The table below gives the density of states near the Fermi level and lattice parameter a of 15 crystals of space group P-6m2 that contain bromine, calculated with PBE+D3(BJ) in VASP.

<table>
<tr><th>crystal</th><th>DOS within 0.2 eV of the Fermi level (states/eV per atom)</th><th>a (Å)</th></tr>
<tr><td>NbSbP2Br2</td><td>0.6</td><td>3.307</td></tr>
<tr><td>VBiP2Br2</td><td>0.5</td><td>3.623</td></tr>
<tr><td>ReMoP2Br2</td><td>0.6</td><td>3.204</td></tr>
<tr><td>WPBr</td><td>0.8</td><td>3.165</td></tr>
<tr><td>WMoBr2N2</td><td>0.7</td><td>3.033</td></tr>
<tr><td>WSbBr</td><td>0.8</td><td>3.197</td></tr>
<tr><td>TaAsBr</td><td>0.5</td><td>3.191</td></tr>
<tr><td>LiVBrN</td><td>0.4</td><td>3.017</td></tr>
<tr><td>TaMoBr2N2</td><td>0.5</td><td>3.086</td></tr>
<tr><td>NbBi2SbBr2</td><td>0.5</td><td>3.430</td></tr>
<tr><td>TaFeP2Br2</td><td>0.5</td><td>3.237</td></tr>
<tr><td>NbSbAs2Br2</td><td>0.7</td><td>3.796</td></tr>
<tr><td>TaBi2SbBr2</td><td>0.5</td><td>3.410</td></tr>
<tr><td>VInP2Br2</td><td>0.6</td><td>3.666</td></tr>
<tr><td>MoAsBr</td><td>0.9</td><td>3.150</td></tr>
</table>

The density of states near the Fermi level and the lattice parameter a do not appear to be related in any consistent way here. At 3.796 Å, the lattice parameter a of NbSbAs2Br2 exceeds that of every other entry, and at 3.017 Å, the lattice parameter a of LiVBrN is below all the rest. The 3 crystals that contain nitrogen have a mean lattice parameter a of 3.045 Å, against 3.365 Å for the rest.